## Computed values of change in volume per atom, substitution energy and density of states near the Fermi level for point defects in crystals that contain selenium

Listed below are the calculated change in volume per atom, substitution energy and density of states near the Fermi level of 7 point defects in crystals that contain selenium. All values come from rVV10 calculations carried out in the unnamed plane-wave code.

```
crystal   crystal structure                      defect  change in volume (%)  substitution energy (eV)  DOS within 0.4 eV of the Fermi level (states/eV per atom)
ZrTiSe4                P2/m  As-doped, cell of 24 atoms                  -0.9                       1.6                                                       0.28
NbSnSeS3                 Cm  As-doped, cell of 36 atoms                  -0.6                       1.9                                                       0.31
NbWSe4                P-6m2  As-doped, cell of 24 atoms                  -0.2                       1.6                                                       0.45
AuSe                   C2/m   S-doped, cell of 24 atoms                  -0.7                      -0.1                                                       0.19
PtSe2             CdI2 type  Ru-doped, cell of 27 atoms                  -1.1                       0.5                                                       0.35
NbWSeS3                  Cm   P-doped, cell of 24 atoms                  -0.5                       1.3                                                       0.52
TaSe2              P6_3/mmc   I-doped, cell of 24 atoms                   1.9                      -0.2                                                       0.58
```

The table shows a tendency for the density of states near the Fermi level to be higher in crystals whose change in volume per atom is larger. One exception concerns S-doped AuSe and Ru-doped PtSe2. The change in volume per atom is larger for S-doped AuSe (-0.7 %) than for Ru-doped PtSe2 (-1.1 %), while the density of states near the Fermi level of S-doped AuSe, at 0.19 states/eV per atom, is lower than that of Ru-doped PtSe2, at 0.35 states/eV per atom. The change in volume per atom is largest for I-doped TaSe2, at 1.9 %, and smallest for Ru-doped PtSe2, at -1.1 %. The energies listed are those of neutral defects, with the pure elements as the reservoir for exchanged atoms.